### Crystals of four elements: computed minimum direct gaps

The table summarizes the minimum direct gaps computed for 8 crystals of four elements, using the PBE+D2 method as implemented in Quantum ESPRESSO. The crystal structures were not relaxed in these calculations but taken from a prior relaxation with PBE+D3(BJ). Unlike the other quantities, the mean atomic mass is fixed by the chemical formula and requires no calculation.

| crystal | mean atomic mass (u) | minimum direct gap (eV) |
|---|---|---|
| Mo2Te2SeS (P3m1) | 93.02 | 0.4 |
| NbIBrO (C2) | 78.93 | 0.9 |
| AlCuCl2F2 (P4mm) | 33.24 | 0.9 |
| Ca2H2BrCl (P4mm) | 32.92 | 4.0 |
| Sb2TeSeS (R3m) | 96.43 | 0.6 |
| ZrTiI2N2 (Pmm2) | 70.15 | 0.4 |
| AlBPN (P-6m2) | 20.69 | 0.9 |
| CuHClF (R3m) | 29.75 | 1.1 |

As a general tendency, crystals whose mean atomic mass is higher have a smaller minimum direct gap. An exception is provided by Ca2H2BrCl and AlBPN: Ca2H2BrCl has the higher mean atomic mass (32.92 u against 20.69 u), yet its minimum direct gap is larger (4.0 eV against 0.9 eV). Calculations of this kind do not indicate whether all of the listed crystals can be prepared, and some have been proposed only in theory.